**Calculated mean nearest-neighbour distance and band gap of crystals that contain oxygen**

The table lists mean nearest-neighbour distance and band gap for 10 crystals that contain oxygen, calculated with r2SCAN in VASP. Unlike the other columns, the mean atomic mass follows from the formula alone.

```
crystal	structure	mean nearest-neighbour distance (Å)	band gap (eV)	mean atomic mass (u)
Ba2LaAg3O7	Pmmm	2.218	0.00	65.32
Hf3SnO8	P-43m	2.053	4.70	65.18
ScTaSn2O6	P4/mmm	2.135	1.92	55.93
Sr2NbWO6	P4/m	2.157	0.00	54.80
Sr2NiMoO6	I4/m	2.068	1.70	42.59
Ca2NbSnO6	P4/mmm	2.174	0.00	38.78
Na3InO2	Pmmm	2.253	0.00	35.96
MgGeO2	R-3m	2.190	1.17	32.23
TiO	NiAs type	2.155	0.00	31.93
MgZnO2	Pmn2_1	1.966	2.38	30.42
```

Where the mean nearest-neighbour distance is larger, the band gap is usually smaller. This does not hold for MgGeO2 and TiO. Although MgGeO2 has the larger mean nearest-neighbour distance (2.190 Å against 2.155 Å), its band gap of 1.17 eV is larger than the 0.00 eV of TiO. For the 3 entries that contain tin, the mean band gap comes to 2.21 eV, compared with 0.75 eV for the rest.